Computed Young's modulus, minimum optical phonon frequency and longitudinal speed of sound for crystals that contain hafnium

The table brings together 16 crystals that contain hafnium and their Young's modulus, minimum optical phonon frequency and longitudinal speed of sound, every figure the result of a calculation with MACE-MPA-0, run in MACE.

```json
[
  {"crystal": "HfTi2NbO8", "structure": "Pmmm", "Young's modulus (GPa)": 218.45, "min. optical phonon at Γ (cm⁻¹)": -240.29, "longitudinal speed of sound (km/s)": 7.31},
  {"crystal": "Zr4HfN5", "structure": "C2/m", "Young's modulus (GPa)": 330.31, "min. optical phonon at Γ (cm⁻¹)": 99.86, "longitudinal speed of sound (km/s)": 7.12},
  {"crystal": "HfNb3O8", "structure": "Pmmm", "Young's modulus (GPa)": 193.66, "min. optical phonon at Γ (cm⁻¹)": 33.68, "longitudinal speed of sound (km/s)": 6.93},
  {"crystal": "ZrHf2C2N", "structure": "P3m1", "Young's modulus (GPa)": 455.51, "min. optical phonon at Γ (cm⁻¹)": 100.80, "longitudinal speed of sound (km/s)": 6.93},
  {"crystal": "HfTiN2", "structure": "P-6m2", "Young's modulus (GPa)": 398.31, "min. optical phonon at Γ (cm⁻¹)": 179.68, "longitudinal speed of sound (km/s)": 6.91},
  {"crystal": "HfTa4C5", "structure": "Immm", "Young's modulus (GPa)": 558.78, "min. optical phonon at Γ (cm⁻¹)": 92.53, "longitudinal speed of sound (km/s)": 6.86},
  {"crystal": "Hf3C2N", "structure": "P-3m1", "Young's modulus (GPa)": 463.86, "min. optical phonon at Γ (cm⁻¹)": 91.49, "longitudinal speed of sound (km/s)": 6.37},
  {"crystal": "KHf2TiO6", "structure": "Fm-3m", "Young's modulus (GPa)": 199.71, "min. optical phonon at Γ (cm⁻¹)": -325.95, "longitudinal speed of sound (km/s)": 6.36},
  {"crystal": "HfGeO4", "structure": "P2_1/c", "Young's modulus (GPa)": 250.15, "min. optical phonon at Γ (cm⁻¹)": 70.07, "longitudinal speed of sound (km/s)": 6.35},
  {"crystal": "Zr2Hf3N5", "structure": "R-3m", "Young's modulus (GPa)": 335.94, "min. optical phonon at Γ (cm⁻¹)": 70.64, "longitudinal speed of sound (km/s)": 6.31},
  {"crystal": "Zr2Hf4NbN7", "structure": "C2/m", "Young's modulus (GPa)": 324.86, "min. optical phonon at Γ (cm⁻¹)": 85.53, "longitudinal speed of sound (km/s)": 6.30},
  {"crystal": "Hf6CN5", "structure": "C2/m", "Young's modulus (GPa)": 383.42, "min. optical phonon at Γ (cm⁻¹)": 88.76, "longitudinal speed of sound (km/s)": 5.94},
  {"crystal": "SrHf2PbO6", "structure": "Fm-3m", "Young's modulus (GPa)": 234.77, "min. optical phonon at Γ (cm⁻¹)": -158.74, "longitudinal speed of sound (km/s)": 5.82},
  {"crystal": "Zr2HfNiSi4", "structure": "Pm", "Young's modulus (GPa)": 142.62, "min. optical phonon at Γ (cm⁻¹)": 90.24, "longitudinal speed of sound (km/s)": 5.45},
  {"crystal": "HfRuPb2O6", "structure": "Fm-3m", "Young's modulus (GPa)": 167.18, "min. optical phonon at Γ (cm⁻¹)": -110.75, "longitudinal speed of sound (km/s)": 5.07},
  {"crystal": "HfHgCO", "structure": "P3m1", "Young's modulus (GPa)": 82.64, "min. optical phonon at Γ (cm⁻¹)": 25.05, "longitudinal speed of sound (km/s)": 3.96}
]
```

Of all the crystals here, HfTiN2 has the highest minimum optical phonon frequency, at 179.68 cm⁻¹, and KHf2TiO6 the lowest minimum optical phonon frequency, at −325.95 cm⁻¹. Where the Young's modulus is higher, the minimum optical phonon frequency is usually higher as well.

The trend is not without exceptions. The Young's modulus of SrHf2PbO6 is higher than that of Zr2HfNiSi4, 234.77 GPa compared with 142.62 GPa, but the minimum optical phonon frequency of SrHf2PbO6 is lower: −158.74 cm⁻¹ against 90.24 cm⁻¹. A mean minimum optical phonon frequency of −100.99 cm⁻¹ for the 7 crystals that contain oxygen compares with 99.95 cm⁻¹ for all the others. Where the table gives a negative phonon frequency, it is really reporting an imaginary one. The structure in this form is therefore not stable.